# Outward shift of the neighbours and maximum shift of a host atom of point defects in crystals that contain silicon

Calculations with PBEsol, run in GPAW 26.7.0, provide the outward shift of the neighbours and maximum shift of a host atom of the 12 point defects in crystals that contain silicon listed below.

| crystal | crystal structure | defect | mean outward shift of neighbours (Å) | max. shift of a host atom (Å) |
|---|---|---|---|---|
| SiGe4 | C2/m | Ge vacancy (site 2 of 4), cell of 29 atoms | −0.58 | 2.02 |
| CoNiSi4 | R-3m | Co-on-Si antisite (10-fold site), cell of 24 atoms | −0.01 | 0.04 |
| SiGe2Sn | P3m1 | Si vacancy (next to 3 Ge and 1 Sn), cell of 31 atoms | −0.49 | 1.97 |
| ZrSiO | P4/nmm | O vacancy, cell of 23 atoms | 0.03 | 0.07 |
| Ge2SiN4 | P2_1/m | N vacancy (site 2 of 4), cell of 27 atoms | −0.11 | 0.35 |
| CoNi3Si8 | Cmmm | Ni vacancy (site 1 of 2), cell of 23 atoms | −0.07 | 0.17 |
| Si7Ge5 | R3 | Si vacancy (next to 1 Ge and 3 Si), cell of 23 atoms | −0.36 | 0.39 |
| Si9Ge | R3m | Si-on-Ge antisite, cell of 40 atoms | −0.03 | 0.04 |
| Si5Sn3 | P-43m | Si vacancy (next to 1 Si and 3 Sn), cell of 31 atoms | −0.26 | 0.35 |
| Si2PbC3 | P6_3mc | Pb vacancy, cell of 35 atoms | −0.56 | 1.06 |
| Al8Si3C3 | C2/m | Si vacancy (8-fold site), cell of 27 atoms | −0.23 | 0.51 |
| BaSrSi4 | I-4m2 | Sr vacancy, cell of 29 atoms | −0.02 | 0.05 |

A mean maximum shift of a host atom of 0.95 Å is found for the 5 entries that contain germanium, against 0.32 Å for the rest of the table. As a rule, those crystals whose outward shift of the neighbours is larger have a maximum shift of a host atom that is smaller. Not every pair follows the trend. The O vacancy in ZrSiO, whose outward shift of the neighbours is larger than that of the Si-on-Ge antisite in Si9Ge (0.03 Å versus −0.03 Å), has a maximum shift of a host atom of 0.07 Å, which is larger than the 0.04 Å found for the Si-on-Ge antisite in Si9Ge.